Elastic constant C12 and density of crystals of space group I-42m

We report the elastic constant C12 and density of 11 crystals of space group I-42m. The values were obtained from LDA calculations in CP2K 2026.2.

```
crystal	C12 (GPa)	density (g/cm³)
Cs2HgSnTe4	14	6.199
Ag2HgSiTe4	45	6.568
Al2CuAgTe4	49	5.479
Ag2HgSnSe4	54	6.635
In4AsP3	54	5.095
ZnGa2SiAs4	54	5.135
GaCd2AgSe4	54	5.822
ZnAl2SiAs4	56	4.298
Ga4AsP3	60	4.568
Al4AsP3	63	2.785
GaCd2AgS4	64	4.919
```

- In most cases, the crystals with the higher elastic constant C12 have the lower density.
- A departure from this pattern appears for Ag2HgSnSe4 and Al2CuAgTe4. The elastic constant C12 is higher for Ag2HgSnSe4 (54 GPa) than for Al2CuAgTe4 (49 GPa), yet the density is higher for Ag2HgSnSe4 (6.635 g/cm³) than for Al2CuAgTe4 (5.479 g/cm³).
- The 3 crystals that contain mercury have a mean density of 6.467 g/cm³, compared with 4.763 g/cm³ for the others.
- Along Al4AsP3 2.785 g/cm³, Ga4AsP3 4.568 g/cm³, In4AsP3 5.095 g/cm³, where only one element changes down a group, each step raises the density.
- Al4AsP3 and GaCd2AgS4 match closely in elastic constant C12 (63 GPa, 64 GPa) but not in density (2.785 g/cm³, 4.919 g/cm³).

Calculations such as these cannot show whether every crystal in the set can be made. Some are known only on paper.